Table of minimum direct gaps for crystals of space group Cm that contain selenium

We calculate the minimum direct gaps of 16 crystals of space group Cm that contain selenium. We use HSE06@PBE and run the calculations in GPAW 26.7.0. The table below shows the results. PBE+D3(BJ) provides the relaxed structures. The calculations here start from them. The formula fixes the mean atomic mass. The calculations do not produce it.

| crystal | minimum direct gap (eV) | mean atomic mass (u) |
|---|---|---|
| Sn3Se2S4 | 1.74 | 71.4 |
| Sb4SeS5 | 0.35 | 72.6 |
| Ga3In3Te2Se4 | 0.97 | 93.7 |
| Ga8Se7S | 1.57 | 71.4 |
| Al6TeSe2S3 | 2.14 | 45.3 |
| Ga5In3TeSe7 | 1.10 | 85.8 |
| BiSb3Te3Se3 | 0.31 | 119.4 |
| Ga6TeSe2S3 | 1.68 | 66.7 |
| HgSnSe2 | 0.89 | 119.3 |
| In6Te2Se3S | 0.85 | 101.1 |
| In2Sb2Te3Se3 | 0.59 | 109.3 |
| Mo4Se7S | 1.56 | 80.7 |
| In6TeSe2S3 | 0.99 | 89.2 |
| Ga3In3Se4S2 | 1.21 | 77.8 |
| HfSn2Se5S | 1.26 | 93.6 |
| WMo3Se3S5 | 1.83 | 72.4 |

The minimum direct gap ranges from 0.31 eV for BiSb3Te3Se3 to 2.14 eV for Al6TeSe2S3. The table shows a trend. The mean atomic mass is usually lower in crystals whose minimum direct gap is larger. Sb4SeS5 has a minimum direct gap of 0.35 eV and a mean atomic mass of 72.6 u. HfSn2Se5S has a larger minimum direct gap, 1.26 eV. Its mean atomic mass, 93.6 u, is nonetheless higher. This pair goes against the trend. Go down the group in the series Al6TeSe2S3 2.14 eV, Ga6TeSe2S3 1.68 eV, In6TeSe2S3 0.99 eV. The minimum direct gap goes down step by step.